**The mean nearest-neighbour distance, Young's modulus and density of crystals with the cubic perovskite structure**

We calculate the mean nearest-neighbour distance, Young's modulus and density of 12 crystals with the cubic perovskite structure with PET-OMat-S in UPET, and the following table reports the results. The mean atomic mass does not come from the calculations. It follows directly from the formula.

```
crystal,mean nearest-neighbour distance (Å),Young's modulus (GPa),density (g/cm³),mean atomic mass (u)
CsSrI3,3.51,13.7,3.67,120
CsPbBr3,3.25,20.8,4.44,116
RbSnBr3,3.18,21.6,3.63,89
CsSnCl3,3.05,24.4,3.32,72
CsCdBr3,3.04,29.9,4.53,97
RbBiO3,2.35,152.9,6.96,68
TlBiO3,2.34,128.4,9.48,92
BaSnO3,2.27,215.1,6.87,61
SrHfO3,2.24,244.3,7.36,63
KVH3,2.12,82.0,2.56,19
NaZnH3,2.00,69.1,3.03,18
ScAlO3,1.97,315.4,4.11,24
```

On the whole, the mean nearest-neighbour distance falls as the Young's modulus rises, although the trend admits exceptions. One exception concerns RbBiO3 and NaZnH3: RbBiO3 has the higher Young's modulus, 152.9 GPa compared with 69.1 GPa, but its mean nearest-neighbour distance, 2.35 Å, is larger than the 2.00 Å of NaZnH3. The tendency fails again for BaSnO3 and KVH3. BaSnO3 has the higher Young's modulus, 215.1 GPa against 82.0 GPa, while its mean nearest-neighbour distance of 2.27 Å remains larger than the 2.12 Å we find for KVH3. If we separate the 5 crystals that contain oxygen from the rest, their mean Young's modulus is 211.2 GPa, against 37.4 GPa for the remainder.